For 9 films that contain zirconium, the ionisation energy, band gap and electron affinity were calculated with LDA, using GPAW 26.7.0. The results are collected in the table that follows. The atomic positions and cell shapes come from a prior relaxation at the r2SCAN level.

```json
[
  {"crystal": "Sr2ZrTiO6(100)", "crystal structure": "I4/m", "film": "11.2 Å", "ionisation energy (eV)": 6.467, "band gap (eV)": 2.850, "electron affinity (eV)": 3.617},
  {"crystal": "ZrBN2Cl(100)", "crystal structure": "I-4m2", "film": "7.8 Å", "ionisation energy (eV)": 6.696, "band gap (eV)": 2.293, "electron affinity (eV)": 4.403},
  {"crystal": "ZrHfO4(010)", "crystal structure": "Pmmn", "film": "7.1 Å", "ionisation energy (eV)": 6.327, "band gap (eV)": 3.324, "electron affinity (eV)": 3.002},
  {"crystal": "ZrO2(100)", "crystal structure": "P4_2/mnm", "film": "9.7 Å", "ionisation energy (eV)": 7.824, "band gap (eV)": 3.849, "electron affinity (eV)": 3.976},
  {"crystal": "ZrGeO4(010)", "crystal structure": "P2_1/c", "film": "4.7 Å", "ionisation energy (eV)": 7.828, "band gap (eV)": 2.753, "electron affinity (eV)": 5.075},
  {"crystal": "ZrHfC2(10-10)", "crystal structure": "R-3m", "film": "3.8 Å", "ionisation energy (eV)": 3.918, "band gap (eV)": 0.279, "electron affinity (eV)": 3.639},
  {"crystal": "ZrSO(100)", "crystal structure": "P4/nmm", "film": "9.0 Å", "ionisation energy (eV)": 6.245, "band gap (eV)": 1.567, "electron affinity (eV)": 4.678},
  {"crystal": "ZrSnS4(110)", "crystal structure": "Imma", "film": "5.1 Å", "ionisation energy (eV)": 6.197, "band gap (eV)": 1.133, "electron affinity (eV)": 5.064},
  {"crystal": "ZrSiC2(11-20)", "crystal structure": "R3m", "film": "9.9 Å", "ionisation energy (eV)": 3.884, "band gap (eV)": 0.713, "electron affinity (eV)": 3.171}
]
```

Of all the entries, ZrO2(100) shows the largest band gap and ZrHfC2(10-10) the smallest: 3.849 eV against 0.279 eV. There is a general tendency for the band gap to be larger where the ionisation energy is higher.

The tendency does not hold everywhere. For ZrBN2Cl(100), the ionisation energy is 6.696 eV, above the 6.327 eV of ZrHfO4(010), but the band gap of ZrBN2Cl(100), 2.293 eV, is smaller than that of ZrHfO4(010), 3.324 eV. For the 5 members of the table that contain oxygen, the mean band gap comes to 2.869 eV. The other crystals reach a mean of 1.105 eV.